**Computed maximum atomic spin moment, change in volume per atom and maximum gap near the Fermi level of point defects in crystals that contain oxygen**

Here are 11 point defects in crystals that contain oxygen. For each one we give the maximum atomic spin moment, change in volume per atom and maximum gap near the Fermi level, calculated with r2SCAN in VASP 6.6.1.

| crystal | crystal structure | defect | max. spin moment of an atom (μB) | change in volume (%) | max. gap near the Fermi level (eV) |
|---|---|---|---|---|---|
| GeSn3O8 | Cmmm | V-doped, cell of 24 atoms | 1.0 | -2.46 | 1.03 |
| Ba2HfTiO6 | Fm-3m | Fe-doped, cell of 40 atoms | 3.6 | -1.64 | 0.67 |
| ZrGeO4 | I4_1/a | Ta-doped, cell of 24 atoms | 0.7 | -1.22 | 3.53 |
| InCuO2 | R-3m | Ni-doped, cell of 28 atoms | 1.0 | 0.11 | 0.49 |
| Hf2N2O | C2/m | 8.33% C | 0.3 | 0.69 | 0.97 |
| Li2ZrTeO6 | R3 | Nb-doped, cell of 40 atoms | 0.2 | 0.72 | 3.58 |
| BaSrO2 | P-6m2 | N-doped, cell of 36 atoms | 0.6 | 0.76 | 1.36 |
| Zr2HfTiO8 | I-4 | Sb-doped, cell of 48 atoms | 0.3 | 1.13 | 2.59 |
| SiO2 | P6_322 | H-doped, cell of 36 atoms | 0.2 | 1.28 | 3.52 |
| Li3AsO4 | Pmn2_1 | Cl-doped, cell of 32 atoms | 0.3 | 5.65 | 2.62 |
| Na2PHO4 | P2_1 | Cl-doped, cell of 32 atoms | 0.3 | 7.72 | 1.71 |

The change in volume per atom spans a range from -2.46 % for V-doped GeSn3O8 to 7.72 % for Cl-doped Na2PHO4. Compare the change in volume per atom with the maximum atomic spin moment. On the whole, a larger change in volume per atom comes with a smaller maximum atomic spin moment. Cl-doped Li3AsO4 and Nb-doped Li2ZrTeO6 break the pattern. Cl-doped Li3AsO4 has the larger change in volume per atom, at 5.65 % against 0.72 %. Its maximum atomic spin moment, 0.3 μB, is larger than the 0.2 μB of Nb-doped Li2ZrTeO6. N-doped BaSrO2 against Hf2N2O with 8.33% C breaks the tendency too. The change in volume per atom is 0.76 % for N-doped BaSrO2 and 0.69 % for Hf2N2O with 8.33% C, so N-doped BaSrO2 has the larger change in volume per atom. Even so, N-doped BaSrO2 has the larger maximum atomic spin moment, with 0.6 μB against 0.3 μB.